**Computed minimum direct gap and formation energy of crystals that contain selenium**

Each of the 14 crystals that contain selenium in the table has been treated with PBE in VASP 6.6.1, and the minimum direct gap and formation energy given there are the results of these calculations.

| crystal | structure | minimum direct gap (eV) | formation energy (eV/atom) |
|---|---|---|---|
| MgSeO | R3 | 1.52 | -1.3482 |
| Mg5Zn3SeS7 | P3m1 | 1.96 | -1.1533 |
| Na2SeO | P31m | 1.18 | -0.9710 |
| Be2SeS | P-4m2 | 2.75 | -0.9115 |
| Zn2CdSe3 | Cmc2_1 | 0.91 | -0.6723 |
| Cd8TeSe3S4 | Pm | 0.17 | -0.5895 |
| SnPb6Se7 | I4/mmm | 0.18 | -0.5494 |
| BeCd2HgSe4 | Pm | 0.46 | -0.5101 |
| TaNbSe5 | Cm | 0.69 | -0.4705 |
| Zn2Pb3Se2S3 | R3m | 0.40 | -0.4639 |
| GaTlTeSe | Fmmm | 0.47 | -0.4571 |
| CdPbTeSe | R3m | 0.84 | -0.4181 |
| Ge2Se3S | C2 | 1.84 | -0.2678 |
| GePSe3 | P2_1/c | 1.46 | -0.1379 |

In this set, knowing the minimum direct gap of a crystal says little about its formation energy. The formation energy ranges from -1.3482 eV/atom for MgSeO to -0.1379 eV/atom for GePSe3.